The table lists the lattice parameter a and band gap of 17 crystals of space group F-43m that contain oxygen, calculated with SCAN in VASP 6.6.1.

| crystal | a (Å) | band gap (eV) |
|---|---|---|
| ZnGa4CdO8 | 8.4831 | 2.58 |
| CaSO4 | 8.4692 | 5.66 |
| Mg4SiPbO8 | 8.4128 | 2.27 |
| BaSrHfPbO6 | 8.3692 | 2.92 |
| Mg4HfSiO8 | 8.3300 | 5.18 |
| Mg4SiSnO8 | 8.3237 | 3.91 |
| BaSrZrHfO6 | 8.2965 | 3.97 |
| BaSrZrNbO6 | 8.2636 | 0.00 |
| BaSrHfSnO6 | 8.2110 | 4.83 |
| BaSrHfNbO6 | 8.1866 | 0.00 |
| Mg4SiGeO8 | 8.1355 | 4.71 |
| BaSrHfTiO6 | 8.0677 | 2.93 |
| BaSrTiNbO6 | 8.0473 | 0.00 |
| SrNiWPbO6 | 7.8860 | 2.47 |
| BeWO4 | 7.8086 | 5.13 |
| LaTiAlPbO6 | 7.7021 | 2.96 |
| LaTiAlSnO6 | 7.6862 | 2.29 |

LaTiAlSnO6 sits at the bottom in lattice parameter a with 7.6862 Å. ZnGa4CdO8 sits at the top with 8.4831 Å. No trend links the band gap to the lattice parameter a among the listed crystals. Down the group, in the series BaSrTiNbO6 8.0473 Å, BaSrZrNbO6 8.2636 Å, BaSrHfNbO6 8.1866 Å, the lattice parameter a follows no single direction.